For 12 crystals of space group P3m1 that contain nitrogen, the elastic constant C33, Poisson's ratio, Young's modulus and minimum optical phonon frequency given below were computed with MACE 0.3.16 at the MACE-MPA-0 level.

| crystal | C33 (GPa) | Poisson's ratio | Young's modulus (GPa) | min. optical phonon at Γ (cm⁻¹) |
|---|---|---|---|---|
| VCr2WN4 | 468.2 | 0.3101 | 308 | 53.16 |
| GaInN2 | 278.9 | 0.2747 | 158 | 101.51 |
| Al5GaP3N3 | 235.9 | 0.3058 | 136 | 65.62 |
| TiNbMo2N4 | 743.7 | 0.2936 | 463 | 94.08 |
| HfWMo2N4 | 679.0 | 0.2974 | 415 | 80.25 |
| Ta2V3CN4 | 507.0 | 0.3535 | 236 | 43.05 |
| TaNb4CrN6 | 673.4 | 0.3609 | 268 | 47.30 |
| ZrTiCrN3 | 384.0 | 0.2937 | 300 | 100.10 |
| In6AsP2N3 | 127.5 | 0.3393 | 72 | 25.38 |
| ZrHf2Nb3N6 | 379.6 | 0.3415 | 270 | 59.03 |
| B2PN | 483.9 | 0.2899 | 236 | 270.09 |
| GaIn3As2N2 | 134.8 | 0.3167 | 83 | 46.56 |

The highest minimum optical phonon frequency in the table, 270.09 cm⁻¹, belongs to B2PN, and the lowest, 25.38 cm⁻¹, to In6AsP2N3. The data indicate an inverse tendency: where the Poisson's ratio is higher, the minimum optical phonon frequency is mostly lower. A counterexample is given by TaNb4CrN6 and In6AsP2N3. With a Poisson's ratio of 0.3609, TaNb4CrN6 exceeds In6AsP2N3 (0.3393) in this respect, but its minimum optical phonon frequency, 47.30 cm⁻¹, is higher than the 25.38 cm⁻¹ found for In6AsP2N3. Likewise, ZrHf2Nb3N6 does not follow the trend when compared with GaIn3As2N2: its Poisson's ratio is higher (0.3415 against 0.3167), whereas its minimum optical phonon frequency, at 59.03 cm⁻¹, is higher than the 46.56 cm⁻¹ of GaIn3As2N2.